The table below lists the volume per atom, density of states near the Fermi level and formation energy of 12 crystals that contain vanadium, calculated with PBE in VASP. The mean atomic mass in the table is not a result of the calculations. It follows directly from the formula.

```
crystal    structure  volume per atom (Å³)  DOS within 0.2 eV of the Fermi level (states/eV per atom)  mean atomic mass (u)  formation energy (eV/atom)
VO2         P4_2/mnm                  9.98                                                        0.5                    28                       -2.37
Ta2NbV2C5       Immm                 10.47                                                        0.5                    62                       -0.54
Hf2VN3        I4/mmm                 11.00                                                        0.4                    75                       -1.50
Ti3VSi3Ge         Pm                 14.84                                                        0.6                    44                       -0.61
VN          P6_3/mmc                  8.68                                                        0.4                    32                       -1.12
VCrP2           Imm2                 12.78                                                        0.6                    41                       -0.67
V3Sb2           R-3m                 18.03                                                        0.9                    79                       -0.15
TaNbVC3         Imm2                 10.59                                                        0.5                    60                       -0.55
HfV          WC type                 18.58                                                        1.4                   115                        0.36
Pr2VCrO6      P4/mmm                 11.65                                                        1.8                    48                       -2.76
ZrV2N3        I4/mmm                 10.15                                                        0.7                    39                       -1.16
VWC2           P-6m2                 11.49                                                        0.5                    65                       -0.18
```

As a rule, a higher mean atomic mass goes with a larger volume per atom in this table, with some exceptions. Ta2NbV2C5 and VCrP2 go against this. The mean atomic mass of Ta2NbV2C5 is higher (62 u against 41 u), but its volume per atom is smaller than that of VCrP2 (10.47 Å³ against 12.78 Å³). On average, the volume per atom is 9.94 Å³ for the 3 crystals that contain nitrogen and 13.16 Å³ for the remaining ones.